### Ionisation energy, minimum direct gap and electron affinity of films with (001) faces

The table summarizes the ionisation energy, minimum direct gap and electron affinity computed for 17 films with (001) faces, using the LDA method as implemented in SIESTA 5.4.2. The crystal structures had been relaxed beforehand with PBE.

```
crystal       crystal structure                    film  ionisation energy (eV)  minimum direct gap (eV)  electron affinity (eV)
YNbO4(001)                 P2/c                   5.3 Å                    7.43                    3.970                     3.5
NaBiSe2(001)              Fd-3m                   6.0 Å                    5.17                    1.676                     3.5
ZrSO(001)                 P2_13                   5.7 Å                    5.69                    2.366                     3.5
CdAs(001)                  Pbca                   4.1 Å                    4.74                    1.302                     3.6
CaSnO3(001)                Pnma                   5.6 Å                    5.38                    1.802                     3.6
SiGe4(001)                 C2/m        11.0 Å, H-capped                    4.81                    1.149                     3.7
SrMoO4(001)              I4_1/a                  12.2 Å                    7.17                    3.478                     3.7
ScInN2(001)                   –  9 Å, In at the surface                    4.33                    0.502                     4.0
Nb3N5(001)                 Cmcm                  15.5 Å                    4.91                    0.879                     4.1
HfGeO4(001)              I4_1/a                   7.9 Å                    7.73                    3.593                     4.4
Al4SiO8(001)               C2/m                  22.3 Å                    6.88                    2.470                     4.4
OsS2(001)                  Pa-3                  11.3 Å                    5.21                    0.329                     4.9
RuP4(001)                   P-1                  11.7 Å                    5.17                    0.265                     5.0
SnS2(001)                 Fd-3m                   5.3 Å                    5.99                    1.121                     5.0
Ag2SO4(001)                Fddd                  12.3 Å                    6.48                    1.293                     5.2
ScAlN2(001)                   –  9 Å, Al at the surface                    5.67                    0.407                     5.3
NbNO(001)                P2_1/c                  10.3 Å                    6.96                    1.569                     5.4
```

The upper end of the ionisation energy range is occupied by HfGeO4(001) (7.73 eV) and the lower end by ScInN2(001) (4.33 eV). A broad positive correlation between minimum direct gap and ionisation energy is observed, with a larger minimum direct gap mostly going together with a higher ionisation energy.

One counterexample is found in CdAs(001), whose minimum direct gap is larger than that of ScAlN2(001) (1.302 eV against 0.407 eV) while its ionisation energy is lower (4.74 eV against 5.67 eV). The trend is also broken by NaBiSe2(001) and SnS2(001), since the minimum direct gap of NaBiSe2(001) (1.676 eV) is larger than that of SnS2(001) (1.121 eV), while the ionisation energy of NaBiSe2(001) (5.17 eV) is lower than that of SnS2(001) (5.99 eV). The 8 crystals that contain oxygen show a mean ionisation energy of 6.71 eV, compared with 5.11 eV for the remaining ones. Although the minimum direct gaps of CdAs(001) and Ag2SO4(001) are almost equal, at 1.302 eV and 1.293 eV, their ionisation energies differ markedly, at 4.74 eV and 6.48 eV.